Crystals of space group I4/mmm compared by mean nearest-neighbour distance, density and minimum direct gap

This table gives mean nearest-neighbour distance, density and minimum direct gap for 15 crystals of space group I4/mmm. None of these values are measured. They come from WC calculations carried out in SIESTA 5.4.2. Unlike the other columns, the mean atomic mass follows from the chemical formula and needs no calculation.

| crystal | mean nearest-neighbour distance (Å) | density (g/cm³) | minimum direct gap (eV) | mean atomic mass (u) |
|---|---|---|---|---|
| Ca2SiO4 | 1.9395 | 3.9 | 5.1 | 24.6 |
| Ba2HfO4 | 2.2398 | 7.4 | 3.6 | 73.9 |
| Ba2ScGaO4F2 | 2.1730 | 6.0 | 3.3 | 49.1 |
| Sr2ZrO4 | 2.1638 | 5.1 | 3.2 | 47.2 |
| Ba2SnO4 | 2.2374 | 6.6 | 2.7 | 65.3 |
| Ba2TiO4 | 2.1994 | 6.1 | 2.0 | 55.2 |
| Cd2SiO4 | 1.9356 | 7.1 | 1.9 | 45.3 |
| BaLi2Se2 | 2.7429 | 4.5 | 1.6 | 61.8 |
| Bi2SO2 | 2.5038 | 9.0 | 1.5 | 96.4 |
| SrS2 | 2.4653 | 3.3 | 1.5 | 50.6 |
| RbAgO | 2.3030 | 4.8 | 1.4 | 69.8 |
| TiPb2O4 | 2.1281 | 8.9 | 1.4 | 75.2 |
| Bi2SeO2 | 2.5302 | 9.3 | 1.3 | 105.8 |
| Ag5Cl4F | 2.4895 | 5.8 | 1.3 | 70.0 |
| Li2P2C | 2.0434 | 1.2 | 0.9 | 17.6 |

The mean nearest-neighbour distance and the mean atomic mass tend to go together in this table: a larger mean nearest-neighbour distance usually comes with a higher mean atomic mass. The trend does not hold for SrS2 and TiPb2O4. The mean nearest-neighbour distance is 2.4653 Å for SrS2 and 2.1281 Å for TiPb2O4, while the mean atomic mass is 50.6 u and 75.2 u respectively, so the mean atomic mass of SrS2 is lower. Of all the crystals listed, BaLi2Se2 has the largest mean nearest-neighbour distance, at 2.7429 Å. The smallest value belongs to Cd2SiO4, at 1.9356 Å.